Computed reflectance at 589 nm and refractive index at 193 nm for selected crystals that contain nickel

We calculated the reflectance at 589 nm and refractive index at 193 nm for 14 crystals that contain nickel with PBEsol in GPAW 26.7.0. The results are given in the table. Unlike the other columns, the mean atomic mass was not calculated but taken from the chemical formula.

| crystal | structure | mean atomic mass (u) | reflectance at 589 nm (%) | refractive index at 193 nm |
|---|---|---|---|---|
| CoNi7 | Fm-3m | 59 | 66.09 | 1.041 |
| NiIrGe2 | P2_1/c | 99 | 50.34 | 1.694 |
| MnNi6Sn | P4/mmm | 66 | 65.26 | 1.372 |
| VMnGaNi | F-43m | 59 | 55.82 | 1.408 |
| Nb2Ni5Pd5 | Pmmm | 84 | 62.37 | 0.994 |
| Ta2Ni5Pd5 | Pmmm | 99 | 58.99 | 1.074 |
| Ti2FeNiO6 | R3 | 31 | 27.49 | 1.679 |
| Co2NiCuO4 | P2/m | 38 | 45.37 | 1.677 |
| Ni3Pt | Cu3Au type | 93 | 68.41 | 1.366 |
| NiIrGe2 | Pmc2_1 | 99 | 48.97 | 1.670 |
| NiGe | Pnma | 66 | 57.19 | 1.146 |
| TiNiO3 | R-3 | 31 | 30.02 | 1.503 |
| Hf2FeNiO6 | R3 | 57 | 14.20 | 2.222 |
| Ni6PtSn | P4/mmm | 83 | 66.39 | 1.427 |

As a rule, though not without exceptions, the crystals with the higher refractive index at 193 nm were those with the lower reflectance at 589 nm. Comparing Ni3Pt with Nb2Ni5Pd5 gave a counterexample. The refractive index at 193 nm of Ni3Pt, 1.366, was higher than that of Nb2Ni5Pd5, 0.994, whereas its reflectance at 589 nm, 68.41 %, was higher than the 62.37 % found for Nb2Ni5Pd5. Likewise, Ni6PtSn did not follow the pattern. Its refractive index at 193 nm was 1.427, higher than the 1.074 of Ta2Ni5Pd5, while its reflectance at 589 nm was 66.39 % and thus higher than the 58.99 % found for Ta2Ni5Pd5.